Shear modulus, volume per atom and formation energy for a set of crystals that contain sulfur

Calculations with SevenNet-0+D3(BJ) in SevenNet were carried out for 11 crystals that contain sulfur, and the resulting shear modulus, volume per atom and formation energy are collected in the table. The column with the mean atomic mass is derived from the formula, not from the calculated results.

```
crystal             mean atomic mass (u)  shear modulus (GPa)  volume per atom (Å³)  formation energy (eV/atom)
BaSeS (Cc)                            83                 6.93                  30.9                       -1.51
Bi2S2ICl (Pmn2_1)                    107                 8.26                  27.4                       -0.74
BaCaW2S8 (I-4)                        67                 5.46                  25.5                       -1.12
Ga4TeSeS2 (P3m1)                      69                11.68                  24.2                       -0.54
Al4Se3S (P3m1)                        47                12.75                  24.0                       -0.73
Ba2Hf2S5O (I4/mmm)                    81                40.88                  22.7                       -2.24
GaCuS2 (Ama2)                         49                22.56                  18.4                       -0.61
Be2HgSeS2 (Imm2)                      60                29.87                  17.9                       -0.70
Ru2SnSeS2 (Pc)                        77                25.53                  17.4                       -0.55
K3NaS2O8 (P-3m1)                      24                20.96                  14.6                       -2.02
LiBS2 (I-42d)                         20                21.23                  14.6                       -0.93
```

Of all entries, Ba2Hf2S5O has the highest shear modulus, at 40.88 GPa, while BaCaW2S8 has the lowest shear modulus, at 5.46 GPa. Shear modulus and volume per atom run roughly against each other: the crystals with a higher shear modulus mostly have a smaller volume per atom.

Exceptions exist, such as Ba2Hf2S5O compared with K3NaS2O8. The shear modulus of Ba2Hf2S5O (40.88 GPa) is higher than that of K3NaS2O8 (20.96 GPa), but its volume per atom (22.7 Å³) is larger than 14.6 Å³. The same is seen when Be2HgSeS2 is compared with LiBS2. Although the shear modulus of Be2HgSeS2 is higher (29.87 GPa vs. 21.23 GPa), the volume per atom of Be2HgSeS2 is larger, at 17.9 Å³ compared with 14.6 Å³ for LiBS2.